# Minimum direct gaps of crystals that contain lithium

We ran GLLB-SC calculations in GPAW for 9 crystals that contain lithium and report their minimum direct gaps in the following table. The crystal structures were relaxed beforehand with PBEsol, a different method from the one used for these values. No calculation was needed for the mean atomic mass, which is given by the formula.

```
crystal                mean atomic mass (u)  minimum direct gap (eV)
LiBO2 (I-42d)                         12.44                   12.168
Li5BrCl4 (Immm)                       25.64                    9.279
Li4ZrO4 (Cmcm)                        20.33                    8.149
Li2TaNbO6 (C2)                        38.37                    6.434
LiC (Immm)                             9.48                    5.774
LiTaO3 (P4/mbm)                       47.18                    5.035
Li2ZrN2 (P-3m1)                       26.62                    4.075
Li2VBiO6 (R3)                         36.98                    2.625
LiAgTe (half-Heusler)                 80.80                    1.573
```

LiBO2 has the largest minimum direct gap in the table, 12.168 eV, and LiAgTe the smallest, 1.573 eV. As a rule, the minimum direct gap tends to be smaller where the mean atomic mass is higher. Against the tendency, the minimum direct gap of Li5BrCl4 is larger than that of LiC (9.279 eV against 5.774 eV), even though Li5BrCl4 has the higher mean atomic mass (25.64 u against 9.48 u). Comparing Li2TaNbO6 with Li2ZrN2 gives another case of this kind. The mean atomic mass is higher for Li2TaNbO6, 38.37 u against 26.62 u for Li2ZrN2, but the minimum direct gap of Li2TaNbO6, at 6.434 eV, is larger than the 4.075 eV found for Li2ZrN2.